## A table of density, lattice parameter a and formation energy for crystals of the NiAs type

We used VASP with r2SCAN to calculate the density, lattice parameter a and formation energy of 12 crystals of the NiAs type, and the table summarizes what came out. The mean atomic mass is not a result of the calculations but follows directly from the formula.

```
crystal  density (g/cm³)   a (Å)  mean atomic mass (u)  formation energy (eV/atom)
BaPt               9.068  5.0734                166.21                     −0.8950
PbTe               7.841  4.5444                167.40                     −0.4725
InTe               6.571  4.3018                121.21                     −0.3751
InSb               6.876  4.2591                118.29                     −0.0166
FeTe               7.634  4.2516                 91.72                      0.0906
LiAu               9.230  3.9677                101.95                     −0.4188
ZrTe               7.527  3.7634                109.41                     −0.9607
TiTe               6.824  3.7031                 87.73                     −0.6889
HfTe              10.969  3.6874                153.05                     −0.6547
AlAg               6.803  2.9239                 67.43                     −0.0202
SiC                4.008  2.8568                 20.05                      0.4992
AlRu               7.670  2.8524                 64.03                     −0.4156
```

The largest lattice parameter a in the table belongs to BaPt, at 5.0734 Å, while AlRu has the smallest, at 2.8524 Å. On the whole, crystals with a larger lattice parameter a also tend to have a higher mean atomic mass, although the trend is not without exceptions. A counterexample is FeTe, whose lattice parameter a (4.2516 Å) is larger than that of HfTe (3.6874 Å) but whose mean atomic mass (91.72 u) is lower than the value for HfTe (153.05 u).